**Table of density of states near the Fermi level, density and mean nearest-neighbour distance for elemental crystals**

Here we collect the density of states near the Fermi level, density and mean nearest-neighbour distance of 12 elemental crystals. The values come from calculations with PW91, run in GPAW 26.7.0.

```
crystal	structure	DOS within 0.2 eV of the Fermi level (states/eV per atom)	density (g/cm³)	mean nearest-neighbour distance (Å)
Pt	fcc	1.901	20.645	2.810
Lu	hcp	1.684	10.080	3.388
Mo	hcp	1.337	9.908	2.756
Ru	fcc	1.124	12.133	2.695
Pb	I4_1/amd	0.643	10.448	3.241
Sn	I4_1/amd	0.501	6.972	3.070
W	bcc	0.456	18.937	2.756
Cd	bcc	0.423	8.045	3.112
Al	P6_3/mmc	0.409	2.688	2.857
Si	I4_1/amd	0.358	3.009	2.511
Cd	R-3m	0.356	8.179	3.061
Sn	diamond	0.082	5.414	2.870
```

- The density and the density of states near the Fermi level tend to rise together. A higher density usually goes with a higher density of states near the Fermi level.
- W and Mo break the pattern. The density is 18.937 g/cm³ for W and 9.908 g/cm³ for Mo. The density of states near the Fermi level is 0.456 states/eV per atom for W and 1.337 states/eV per atom for Mo, so that of W is lower.
- Of all crystals here, Pt has the highest density of states near the Fermi level, with 1.901 states/eV per atom. At the other end is Sn (diamond), with 0.082 states/eV per atom.